## Crystals that contain indium: refractive index at 193 nm, onset of strong absorption and extinction coefficient at 589 nm

This table covers 7 crystals that contain indium. For each one it gives the refractive index at 193 nm, onset of strong absorption and extinction coefficient at 589 nm. We calculated these with r2SCAN (shifted to the G0W0@r2SCAN gap), using VASP.

```
crystal              refractive index at 193 nm  onset of absorption above 10 per μm (eV)  extinction coefficient at 589 nm
AlGa4In3As8 (Pm)                           1.65                                     2.553                             0.226
Sc2In2P3F3 (C2)                            1.49                                     2.365                             0.219
AlGa4In3N8 (Pm)                            2.54                                     3.280                             0.159
AlGa4In3P8 (Pm)                            2.12                                     3.328                             0.021
Sc2In2N3F3 (C2)                            2.00                                     3.712                             0.000
Mg2InAgS4 (I-42m)                          2.36                                     4.167                             0.000
Mg4GaInAg2S8 (Amm2)                        2.64                                     4.325                             0.000
```

Crystals with a higher extinction coefficient at 589 nm mostly have a lower onset of strong absorption. This is a trend, not a strict rule. The trend does not hold for AlGa4In3As8 and Sc2In2P3F3. AlGa4In3As8 has an extinction coefficient at 589 nm of 0.226 and Sc2In2P3F3 one of 0.219. Still, the onset of strong absorption of AlGa4In3As8 is higher: 2.553 eV against 2.365 eV. The onset of strong absorption is highest for Mg4GaInAg2S8, at 4.325 eV. It is lowest for Sc2In2P3F3, at 2.365 eV. We can follow one element down its group: AlGa4In3N8 3.280 eV, AlGa4In3P8 3.328 eV, AlGa4In3As8 2.553 eV. The onset of strong absorption does not follow a single direction.

Not all of these crystals may be possible to make. Calculations like these cannot tell. Some exist only on paper.